### A look at density and lattice parameter a in crystals of space group P4/mmm that contain tellurium

What follows are the calculated density and lattice parameter a of 8 crystals of space group P4/mmm that contain tellurium. The method was AM05, and the program was VASP 6.6.1.

| crystal | density (g/cm³) | a (Å) |
|---|---|---|
| SrMgTe2 | 4.8 | 4.487 |
| NaLiSc2Te4 | 5.1 | 5.951 |
| Ga2TeS | 5.8 | 3.920 |
| Ge2TeSe | 6.1 | 4.067 |
| GeSnTe2 | 6.5 | 4.325 |
| NaBiTe2 | 6.5 | 4.497 |
| SnPbTeSe | 7.3 | 4.410 |
| InPbTe2 | 7.5 | 4.483 |

There is no clear link between the lattice parameter a and the density in these crystals. The lattice parameter a of SrMgTe2 is 4.487 Å, and that of SnPbTeSe is 4.410 Å. These are nearly the same. The density, 4.8 g/cm³ against 7.3 g/cm³, is clearly not.